For 15 crystals of four elements the calculated densities of states near the Fermi level are given below. The calculations used PBEsol and were run in GPAW 26.7.0. Before these calculations, all structures were relaxed with PBE. The mean atomic mass column comes from the formulas, not from the calculations. The calculations do not establish that each of these crystals can be made. Some of them are, for now, only on paper.

| crystal | structure | mean atomic mass (u) | DOS within 0.2 eV of the Fermi level (states/eV per atom) |
|---|---|---|---|
| ZrSiSnS6 | P3m1 | 47.82 | 0.329 |
| MnFe4Ni3Pd2 | P4mm | 66.72 | 0.793 |
| Li2Cu2WS4 | I-42m | 50.34 | 0.801 |
| Ni2Cu3AgSn2 | Amm2 | 81.66 | 0.466 |
| Ta3GeS4O | P-6m2 | 84.41 | 0.373 |
| CrFeNiPt | P4mm | 90.40 | 0.989 |
| HfNiRuSi2 | I-4m2 | 78.88 | 0.479 |
| Hf2NbVSi4 | Pmmm | 76.65 | 0.570 |
| Nb2VCN2 | P-3m1 | 46.13 | 0.628 |
| TiCrAlC | P-3m1 | 34.71 | 0.475 |
| CoNiCuPt | P4mm | 94.06 | 1.013 |
| InAgAu3Bi | P-6m2 | 170.43 | 0.362 |
| Li2ScTaS4 | P2/m | 46.00 | 0.343 |
| NiPt2IrSi4 | Pm | 94.18 | 0.253 |
| Sr2ZrNbO6 | P4/mmm | 45.54 | 0.209 |

Of all entries, CoNiCuPt shows the highest density of states near the Fermi level (1.013 states/eV per atom) and Sr2ZrNbO6 the lowest (0.209 states/eV per atom). There is no clear link between density of states near the Fermi level and mean atomic mass in this set. The mean density of states near the Fermi level is 0.760 states/eV per atom for the 3 crystals that contain copper and 0.484 states/eV per atom for the rest.